### Data brief: mean nearest-neighbour distance, density and Poisson's ratio of crystals that contain nickel

Using VASP, r2SCAN calculations were carried out for 13 crystals that contain nickel. The table holds their calculated mean nearest-neighbour distance, density and Poisson's ratio. No calculation was needed for the mean atomic mass, which followed from the formula.

```
crystal    structure  mean nearest-neighbour distance (Å)  density (g/cm³)  Poisson's ratio  mean atomic mass (u)
NiSe        P4_2/mmc                               2.3132             6.18           0.4198                    69
NiCuO2          Pmmm                               1.8808             6.23           0.4017                    39
CoNi3     Cu3Au type                               2.4643             9.22           0.3559                    59
Ni2SiGe3       Pn-3m                               2.4284             6.84           0.3447                    61
Ni3Sb     Cu3Au type                               2.6121             9.81           0.3408                    74
Ni3Au     Cu3Au type                               2.5907            12.60           0.3396                    93
VNi2            Immm                               2.4958             8.37           0.3272                    56
NiPd          P4/mmm                               2.6075            10.60           0.3272                    83
TiAlNi2      Heusler                               2.5321             6.39           0.3208                    48
YNi3      Cu3Au type                               2.7067             7.84           0.3106                    66
Ni3Sn     Cu3Au type                               2.6087             9.75           0.2976                    74
Ni3Si     Cu3Au type                               2.4508             8.14           0.2876                    51
K2NiAs2         Cmcm                               2.7284             3.61           0.2605                    57
```

In general, the mean nearest-neighbour distance was smaller where the Poisson's ratio was higher. Against this, Ni3Sb had a higher Poisson's ratio than Ni3Si (0.3408 and 0.2876), while its mean nearest-neighbour distance was larger (2.6121 Å and 2.4508 Å). Of all entries, NiSe gave the highest Poisson's ratio (0.4198) and K2NiAs2 the lowest (0.2605).